For 9 films with (110) faces, we calculated the work function and density of states near the Fermi level with revPBE, using GPAW. The results are collected in the following table. All calculations start from structures relaxed beforehand with PBEsol.

```
crystal         crystal structure                     film  work function (eV)  DOS within 0.2 eV of the Fermi level (states/eV per atom)
WSnTe2S2(110)                Imm2                   16.1 Å                4.67                                                       0.26
Al4Cu3Pt2(110)                  –  12 Å, Pt at the surface                4.58                                                       0.32
AlPt(110)                  P4/mmm                   18.1 Å                4.65                                                       0.33
Al4In2Cu3(110)                  –  12 Å, In at the surface                4.12                                                       0.34
Al2Cu(110)                      –  12 Å, Al at the surface                4.41                                                       0.34
TiN(110)                rock salt                    8.9 Å                2.88                                                       0.39
MgRh(110)               CsCl type                   13.1 Å                4.09                                                       0.75
AlRu(110)               CsCl type                   12.6 Å                4.58                                                       0.93
CsRb3(110)                  Fm-3m                   16.0 Å                2.12                                                       0.97
```

CsRb3(110) has the highest density of states near the Fermi level of all entries (0.97 states/eV per atom), while WSnTe2S2(110) has the lowest (0.26 states/eV per atom). On the whole, a larger work function tends to come with a lower density of states near the Fermi level. AlRu(110) and Al4In2Cu3(110) go against this tendency. With a work function of 4.58 eV, AlRu(110) is above Al4In2Cu3(110) (4.12 eV), while the density of states near the Fermi level of AlRu(110), 0.93 states/eV per atom, is higher than that of Al4In2Cu3(110), 0.34 states/eV per atom.